### Calculated bulk moduli for crystals that contain yttrium

The table below lists the bulk moduli of 7 crystals that contain yttrium, calculated with r2SCAN in the unnamed code. The mean atomic mass in the table is not a result of the calculations but follows directly from the formula.

```
crystal  structure  bulk modulus (GPa)  mean atomic mass (u)
YGa2     AlB2 type                  80                 76.12
YSi2     AlB2 type                  89                 48.36
YSi2        P6/mmm                  89                 48.36
YAl3         Pm-3m                  82                 42.46
YC2         I4/mmm                 114                 37.64
YSi           Cmcm                  93                 58.50
YB6      CaB6 type                 179                 21.97
```

Where a crystal has a higher mean atomic mass than another, its bulk modulus is in most cases lower. An exception is found for YSi and YAl3: YSi has the higher mean atomic mass of the two (58.50 u against 42.46 u), yet its bulk modulus is higher (93 GPa against 82 GPa). Of all entries, YB6 has the highest bulk modulus, at 179 GPa, while YGa2 has the lowest bulk modulus, at 80 GPa.